# Calculated change in volume per atom, distance to the site's neighbours and substitution energy for silver-doped crystals

The table lists change in volume per atom, distance to the site's neighbours and substitution energy for 12 silver-doped crystals, calculated with PET-OMat-S in UPET 0.3.1.

| crystal | crystal structure | defect | change in volume (%) | mean distance to neighbours (Å) | substitution energy (eV) |
|---|---|---|---|---|---|
| SrTiO3 | I4/mcm | Ag-doped, cell of 40 atoms | 1.7 | 2.10 | 11.0 |
| SiGeO4 | Cmmm | Ag-doped, cell of 24 atoms | 6.2 | 2.03 | 9.7 |
| Mg2ZnO3 | P-3m1 | Ag-doped, cell of 24 atoms | 3.0 | 2.28 | 3.5 |
| Ti3TaSi4 | Pmmm | Ag-doped, cell of 32 atoms | 0.5 | 2.87 | 2.3 |
| MgHfB4 | Pmmm | Ag-doped, cell of 24 atoms | 0.5 | 2.56 | 2.3 |
| Pt4Si3Ge | Pm | Ag-doped, cell of 32 atoms | 0.8 | 2.75 | 1.9 |
| InPt5P | P4/mmm | Ag-doped, cell of 28 atoms | -0.5 | 2.87 | 1.6 |
| MgCdSeS | P3m1 | Ag-doped, cell of 36 atoms | -0.3 | 2.60 | 1.4 |
| ZrZn2 | cubic Laves | Ag-doped, cell of 24 atoms | 1.1 | 2.66 | 0.7 |
| Ge3SnTe3Se | Pm | Ag-doped, cell of 32 atoms | -1.9 | 3.08 | 0.4 |
| Au2P3 | C2/m | Ag-doped, cell of 30 atoms | 0.2 | 2.42 | 0.3 |
| InTl | R-3m | Ag-doped, cell of 32 atoms | -1.2 | 3.33 | 0.2 |

The distance to the site's neighbours is largest for Ag-doped InTl, at 3.33 Å, and smallest for Ag-doped SiGeO4, at 2.03 Å. In most cases, the change in volume per atom decreases as the distance to the site's neighbours increases. The trend does not hold for Ag-doped Pt4Si3Ge and Ag-doped Au2P3. With 2.75 Å against 2.42 Å, the distance to the site's neighbours of Ag-doped Pt4Si3Ge is larger, while its change in volume per atom, 0.8 % against 0.2 %, is larger. Of the crystals listed, 3 contain oxygen. Their mean distance to the site's neighbours is 2.14 Å, compared with 2.79 Å for the others.

Energies are given for neutral defects, referenced to the pure elements as the source and sink of atoms.